This table collects density and volume per atom for 8 crystals that contain silicon, all obtained from r2SCAN calculations in VASP.

```
crystal,structure,density (g/cm³),volume per atom (Å³)
Hf2Si,antifluorite,10.37,20.55
Si5Ge,P3m1,2.88,20.49
Si3As2,P-3m1,4.18,18.60
Si3Sn,Fm-3m,4.68,18.01
GaSi,Fd-3m,4.72,17.22
SiO2,P6_322,2.10,15.87
TaSi2,I4/mmm,9.04,14.52
TiSi2,Fddd,4.12,13.98
```

Hf2Si has the largest volume per atom in the table, 20.55 Å³, and TiSi2 the smallest, 13.98 Å³. The data give no clear link between the density and the volume per atom. Density is the mean atomic mass divided by the volume per atom. With mass in u and volume in Å³, multiplying by 1.6605 gives g/cm³. The density of Si3As2, 4.18 g/cm³, is close to that of TiSi2, 4.12 g/cm³. Their volumes per atom differ clearly: 18.60 Å³ against 13.98 Å³.